Calculated values of mean nearest-neighbour distance and surface energy for films with (111) faces

We calculated the mean nearest-neighbour distance and surface energy of 10 films with (111) faces with PBE, using SIESTA, and collect the results in the table below.

```
crystal,crystal structure,film,mean nearest-neighbour distance (Å),surface energy (J/m²)
Ru(111),fcc,10.9 Å,2.6311,2.48
In(111),bcc,7.7 Å,3.1965,0.35
CdF2(111),fluorite,15.9 Å,2.3776,0.47
Al(111),fcc,16.2 Å,2.8512,0.89
CdAu3(111),Cu3Au type,4.9 Å,2.9624,0.87
Nb3Sn(111),Cu3Au type,9.6 Å,2.8754,1.65
CaF2(111),fluorite,12.5 Å,2.3777,0.49
PdPt3(111),Cu3Au type,4.6 Å,2.7573,1.70
Na2O(111),antifluorite,19.2 Å,2.4357,0.38
Ir(111),fcc,6.7 Å,2.6829,2.68
```

No systematic correlation between the surface energy and the mean nearest-neighbour distance is apparent in these data. The surface energy ranges from 0.35 J/m² for In(111) to 2.68 J/m² for Ir(111).